Calculated with WC in Quantum ESPRESSO 7.5, the band gap, volume per atom and Fermi velocity of 8 crystals of four elements are collected in the table below.

| crystal | structure | band gap (eV) | volume per atom (Å³) | mean Fermi velocity (×10⁵ m/s) |
|---|---|---|---|---|
| MnCoNiRu | Pmmm | 0.00 | 11.3 | 2.589 |
| CuAgPdBi | F-43m | 0.00 | 17.5 | 7.981 |
| CuAgPdSb | F-43m | 0.00 | 16.5 | 8.311 |
| AlCuAgPd | F-43m | 0.00 | 14.1 | 10.801 |
| CoNiPtRu | Pmmm | 0.00 | 12.5 | 2.676 |
| ZrNbCN | P4/mmm | 0.00 | 11.6 | 7.856 |
| CoNiPdRu | Pmmm | 0.00 | 12.5 | 2.521 |
| WMoSiC | P3m1 | 0.00 | 12.5 | 4.384 |

Of all entries, CuAgPdBi has the largest volume per atom at 17.5 Å³, while MnCoNiRu has the smallest at 11.3 Å³. Fermi velocity and volume per atom tend to rise together here, with some exceptions. One exception: AlCuAgPd has the higher Fermi velocity (10.801 ×10⁵ m/s against 7.981 ×10⁵ m/s for CuAgPdBi), yet its volume per atom (14.1 Å³) is smaller than that of CuAgPdBi (17.5 Å³). Comparing ZrNbCN with CoNiPtRu gives another exception. The Fermi velocity is higher for ZrNbCN (7.856 ×10⁵ m/s, compared with 2.676 ×10⁵ m/s for CoNiPtRu), yet the volume per atom of ZrNbCN is smaller (11.6 Å³, compared with 12.5 Å³ for CoNiPtRu).